### Crystals of three elements and their calculated band gaps

The table lists the band gaps of 6 crystals of three elements, calculated with PBEsol+D3(BJ) in GPAW. The calculations used structures previously relaxed with PBE. Unlike the other quantities, the mean atomic mass is obtained from the formula rather than from the calculations.

| crystal | structure | mean atomic mass (u) | band gap (eV) |
|---|---|---|---|
| GaIn2Sb3 | P3m1 | 111 | 0.00 |
| Zn2TeSe | P-4m2 | 84 | 0.76 |
| Mg2In2O5 | C2/m | 40 | 1.60 |
| Ga3Ag3Sn2 | Pmm2 | 96 | 0.00 |
| Si2SnO6 | C222 | 30 | 3.12 |
| Na2ZnO2 | Ibam | 29 | 1.35 |

Across the table, band gap and mean atomic mass tend to run in opposite directions: crystals with a larger band gap mostly have a lower mean atomic mass. Mg2In2O5 and Na2ZnO2 run counter to this trend. The band gap is 1.60 eV for Mg2In2O5 and 1.35 eV for Na2ZnO2, whereas the mean atomic mass is 40 u and 29 u, so that the mean atomic mass of Mg2In2O5 is higher despite its larger band gap. A mean band gap of 2.02 eV is found for the 3 crystals that contain oxygen, against 0.25 eV for the rest.